# Table of maximum atomic spin moment and gap between filled and empty levels for point defects in crystals that contain fluorine

The table lists the maximum atomic spin moment and gap between filled and empty levels of 7 point defects in crystals that contain fluorine, all calculated with SCAN in VASP. Before these calculations, all structures were relaxed with r2SCAN.

\begin{tabular}{lrrrr}
\hline
crystal & crystal structure & defect & max. spin moment of an atom (μB) & gap between filled and empty levels (eV) \\
\hline
BaIF & P4/nmm & 25\% S & 0.523 & 0.97 \\
SrF2 & fluorite & In-doped, cell of 24 atoms & 0.487 & 0.70 \\
Y2PF3 & Cmmm & Si-doped, cell of 24 atoms & 0.223 & 0.97 \\
LiAsF6 & R-3 & Si-doped, cell of 32 atoms & 0.154 & 0.00 \\
AlF3 & R-3c & Cd-doped, cell of 32 atoms & 0.188 & 0.00 \\
CaMgF4 & I4\_1md & Au-doped, cell of 24 atoms & 0.681 & 1.46 \\
KIF4 & I4/mcm & Se-doped, cell of 24 atoms & 0.525 & 1.46 \\
\hline
\end{tabular}

Sorting the table by gap between filled and empty levels shows the maximum atomic spin moment increasing for the most part. An exception is Si-doped Y2PF3: its gap between filled and empty levels is larger than that of In-doped SrF2 (0.97 eV against 0.70 eV), yet its maximum atomic spin moment is smaller (0.223 μB against 0.487 μB). Au-doped CaMgF4 shows the largest maximum atomic spin moment in the table (0.681 μB), Si-doped LiAsF6 the smallest (0.154 μB).